This page collects calculated formation energy and band gap for 14 crystals that contain tellurium. The calculations used PBE in VASP. The column for mean atomic mass comes from the formula alone. Band gaps calculated with PBE are usually smaller than measured ones. These results say nothing about whether each crystal can actually be made. Some are known only from calculations.

```
crystal             formation energy (eV/atom)  mean atomic mass (u)  band gap (eV)
Ti2P4Te (P-6m2)                          0.018                    50           0.00
Ag2Bi2Te3S3 (Cm)                        -0.026                   111           0.00
SnSb2Te2S2 (I-4m2)                      -0.041                    97           0.00
Ge3Te2S (P-3m1)                         -0.088                    84           0.32
Hg2Sn2TeSe3 (Pmmm)                      -0.215                   125           0.00
Ge2Sn2TeSe3 (Pmmm)                      -0.227                    93           0.00
TiSnTe4 (Imma)                          -0.372                   113           0.00
Ga2Tl2Te3Se (Fmm2)                      -0.410                   126           0.53
SnPb4Te2Se3 (Cm)                        -0.469                   144           0.41
Zn2Cd4TeS5 (P3m1)                       -0.615                    72           0.26
Mg6HgTe7 (R3m)                          -0.771                    89           0.81
Sc2Ge2Te3S2 (Cm)                        -0.780                    76           0.72
GdTlTeSe (R3m)                          -1.234                   142           0.27
Li3NbTe4O12 (P1)                        -1.578                    41           3.01
```

On the whole, the band gap is smaller in crystals whose formation energy is higher. The tendency does not hold for Ge3Te2S compared with TiSnTe4. Ge3Te2S has the higher formation energy, -0.088 eV/atom against -0.372 eV/atom. Its band gap of 0.32 eV is still larger than the 0.00 eV of TiSnTe4.